For 13 point defects in crystals that contain indium, the outward shift of the neighbours and maximum shift of a host atom were calculated at the GFN1-xTB level using tblite. The results are collected in the following table.

```
crystal,crystal structure,defect,mean outward shift of neighbours (Å),max. shift of a host atom (Å)
In2AsP,R3m,"As vacancy, cell of 27 atoms",-0.479,0.605
In3AsP2,I-4m2,"P vacancy, cell of 29 atoms",-0.431,0.705
In4AsP3,I-42m,"As vacancy, cell of 31 atoms",-0.423,0.432
Al2In3AsP4,Cm,"P vacancy (site 2 of 4), cell of 29 atoms",-0.366,0.764
GaInP2,Pmn2_1,"P-on-In antisite, −2.25% biaxial strain in the (001) plane, cell of 32 atoms",-0.195,0.427
In4SbP3,Amm2,"P-on-Sb antisite, cell of 32 atoms",-0.189,0.225
AlIn2P3,P3m1,"In vacancy (site 2 of 2), cell of 23 atoms",-0.169,0.183
Ga3InO6,Cm,"O vacancy (site 4 of 6), cell of 29 atoms",-0.054,0.557
InAs,wurtzite,"As-on-In antisite, −3% biaxial strain in the (0001) plane, cell of 36 atoms",-0.034,0.556
AlInP2,Pmc2_1,"Al vacancy, cell of 31 atoms",0.020,0.084
Ga5InAs6,P3m1,"In-on-Ga antisite (site 3 of 5), cell of 36 atoms",0.165,0.169
Al3InP4,I-42m,"In-on-Al antisite (site 2 of 2), cell of 32 atoms",0.212,0.212
Al6InP7,R3m,"In-on-Al antisite (site 4 of 6), cell of 42 atoms",0.219,0.224
```

Reading down the maximum shift of a host atom column, the largest value is that of the P vacancy in Al2In3AsP4, 0.764 Å, and the smallest value is that of the Al vacancy in AlInP2, 0.084 Å. The outward shift of the neighbours and the maximum shift of a host atom tend to run in opposite directions: where the outward shift of the neighbours is larger, the maximum shift of a host atom is usually smaller.

An exception: the O vacancy in Ga3InO6 has a larger outward shift of the neighbours than the P-on-In antisite in GaInP2 (-0.054 Å and -0.195 Å), but the maximum shift of a host atom of the O vacancy in Ga3InO6, 0.557 Å, is larger than that of the P-on-In antisite in GaInP2, 0.427 Å. For the 6 entries that contain arsenic, the maximum shift of a host atom averages 0.538 Å. For all other entries it averages 0.273 Å. Although the outward shift of the neighbours of the P vacancy in In3AsP2 (-0.431 Å) nearly equals that of the As vacancy in In4AsP3 (-0.423 Å), the maximum shift of a host atom differs clearly, 0.705 Å for the P vacancy in In3AsP2 and 0.432 Å for the As vacancy in In4AsP3.